Below are calculated values for 12 crystals of four elements. The table gives the elastic constant C12 and Young's modulus, computed with SevenNet-0 in SevenNet. The mean atomic mass comes from the formula, not from the calculations.

| crystal | structure | mean atomic mass (u) | C12 (GPa) | Young's modulus (GPa) |
|---|---|---|---|---|
| TiCrPb2O6 | P4/mmm | 61.03 | 138.2 | 139.6 |
| NaFe4BiO8 | R3m | 41.67 | 86.7 | 73.5 |
| HfTiCO | P4/mmm | 63.59 | 234.1 | 251.7 |
| SrRu2PbO6 | P4/mmm | 59.30 | 140.7 | 108.8 |
| Sc2AlGa2N5 | R3m | 32.64 | 159.9 | 245.9 |
| ScZn4InO7 | P6_3/mmc | 41.02 | 131.5 | 119.9 |
| Rb3K3Cu2O2 | P-4m2 | 53.28 | 11.0 | 26.2 |
| Ti2SnPbO6 | Fm-3m | 51.76 | 115.6 | 213.2 |
| NaLaSn2O6 | P4/mmm | 49.53 | 66.8 | 173.2 |
| CaIn2SbP | P6_3mc | 84.49 | 30.8 | 37.0 |
| KMnCuN2 | P-4m2 | 37.12 | 52.7 | 47.3 |
| LuYO2F2 | R3m | 55.65 | 100.6 | 163.5 |

The elastic constant C12 and the Young's modulus tend to rise together. A higher elastic constant C12 usually comes with a higher Young's modulus. SrRu2PbO6 and NaLaSn2O6 go against this. SrRu2PbO6 has a higher elastic constant C12 (140.7 GPa against 66.8 GPa), yet its Young's modulus is lower (108.8 GPa against 173.2 GPa). TiCrPb2O6 and Ti2SnPbO6 form one more exception. The elastic constant C12 is higher for TiCrPb2O6 (138.2 GPa) than for Ti2SnPbO6 (115.6 GPa). The Young's modulus, however, is lower for TiCrPb2O6. It is 139.6 GPa, compared with 213.2 GPa for Ti2SnPbO6.